### Computed transverse speed of sound and density of crystals that contain chlorine

This data set lists the transverse speed of sound and density of 11 crystals that contain chlorine, all calculated with r2SCAN in the unnamed code.

| crystal | structure | transverse speed of sound (km/s) | density (g/cm³) |
|---|---|---|---|
| Rb2WCl6 | Fm-3m | 1.44 | 3.8 |
| CsRbSnCl6 | F-43m | 1.46 | 3.3 |
| Rb3W2Cl9 | P6_3/mmc | 1.46 | 4.1 |
| Cu4Br3Cl | P-43m | 1.48 | 5.1 |
| K4I3Cl | Im-3m | 1.56 | 3.2 |
| K2WCl6 | Fm-3m | 1.58 | 3.4 |
| K4I3Cl | Pm-3m | 1.59 | 2.8 |
| CsSnCl3 | cubic perovskite | 1.79 | 3.4 |
| RbClO3 | R3m | 1.88 | 3.2 |
| Na4MgTe2Cl2 | I4/mmm | 2.21 | 3.2 |
| KCl | rock salt | 2.29 | 2.0 |

The density ranges from 2.0 g/cm³ for KCl to 5.1 g/cm³ for Cu4Br3Cl. As a general tendency, the density is lower where the transverse speed of sound is higher. Compare CsSnCl3 with K4I3Cl (Im-3m). Although CsSnCl3 has the higher transverse speed of sound (1.79 km/s, against 1.56 km/s for K4I3Cl (Im-3m)), its density of 3.4 g/cm³ is higher than the 3.2 g/cm³ of K4I3Cl (Im-3m). The mean density is 2.9 g/cm³ for the 4 crystals that contain potassium and 3.7 g/cm³ for all the others. CsRbSnCl6 and Cu4Br3Cl have nearly the same transverse speed of sound (1.46 km/s and 1.48 km/s), but clearly different values of the density: 3.3 g/cm³ and 5.1 g/cm³.